# Calculated minimum direct gaps of crystals of three elements

The values in the table are not measured but calculated: minimum direct gaps for 11 crystals of three elements, obtained with PW91 in PySCF. A relaxation with PBEsol preceded these calculations and provided the crystal structures. Keep in mind that the mean atomic mass needs no calculation of this kind, since the formula alone fixes it.

```
crystal	mean atomic mass (u)	minimum direct gap (eV)
TiSi3O8 (Cmmm)	21.68	1.73
Sc2AlN3 (P-3m1)	26.49	1.83
SnSiO4 (Cmmm)	35.13	2.00
SrTiO3 (Amm2)	36.70	2.29
GaAlP2 (P-4m2)	39.66	1.62
AlGa3P4 (Pmm2)	45.01	1.67
ZrHfO4 (P-4m2)	55.62	4.45
GaAlAs2 (P-4m2)	61.64	1.13
ScCoTe (half-Heusler)	77.16	1.35
Al3GaSb4 (P-43m)	79.71	0.75
HfPbO3 (cubic perovskite)	86.74	2.44
```

For this set, the mean atomic mass and the minimum direct gap appear to be unrelated.